## Comparison of density of states near the Fermi level and defect formation energy across point defects in crystals that contain carbon

Calculations with r2SCAN in GPAW gave the density of states near the Fermi level and defect formation energy of the 10 point defects in crystals that contain carbon shown below.

| crystal | crystal structure | defect | DOS within 0.4 eV of the Fermi level (states/eV per atom) | defect formation energy (eV) |
|---|---|---|---|---|
| Ti2NbCN2 | Amm2 | Nb vacancy (next to 2 C and 4 N), cell of 23 atoms | 0.34 | 3.3 |
| MoSi2C3 | P3m1 | C-on-Mo antisite (site 1 of 2), cell of 48 atoms | 0.24 | 2.4 |
| ZrC | rock salt | Zr interstitial, cell of 55 atoms | 0.19 | 9.4 |
| Nb2AsC | P6_3/mmc | H interstitial, cell of 33 atoms | 0.33 | 1.4 |
| Zr3CN | R3c | N vacancy, cell of 29 atoms | 0.59 | 3.7 |
| Ta2NbC3 | P-3m1 | C vacancy (next to 3 Nb and 3 Ta), cell of 23 atoms | 0.35 | 0.7 |
| TaNbC | P3m1 | Ta-on-Nb antisite, cell of 27 atoms | 0.28 | -0.1 |
| TiTa3C4 | Cmmm | Ti-on-Ta antisite (site 2 of 2), cell of 32 atoms | 0.30 | -0.9 |
| TaC | P6_3mc | Ta vacancy (site 1 of 2), cell of 31 atoms | 0.35 | 4.2 |
| TaNbVC3 | P3m1 | Nb vacancy, cell of 23 atoms | 0.32 | 4.3 |

Knowing the density of states near the Fermi level of a crystal in this table says little about its defect formation energy. Of all entries, the Zr interstitial in ZrC has the highest defect formation energy, at 9.4 eV. The Ti-on-Ta antisite in TiTa3C4 has the lowest, at -0.9 eV. The defects carry no charge. Atoms removed or added are exchanged with the pure elements.